Below are the band gaps of 7 crystals of space group I4mm. The calculations used HSE06@PBE as implemented in GPAW. The geometries used here come from earlier relaxations with PBE+D3(BJ). Unlike the other columns, the mean atomic mass is fixed by the formula alone.

| crystal | mean atomic mass (u) | band gap (eV) |
|---|---|---|
| Mg3PbO4 | 43 | 3.6 |
| MgSnO2 | 44 | 2.9 |
| MgSnS2 | 52 | 1.7 |
| ZnCdSn2O4 | 60 | 1.5 |
| Sn3PbO4 | 78 | 0.7 |
| LaY3I4O4 | 81 | 4.5 |
| ZnPb3O4 | 94 | 2.9 |

Sorting the rows by band gap leaves the mean atomic mass without any recognisable pattern.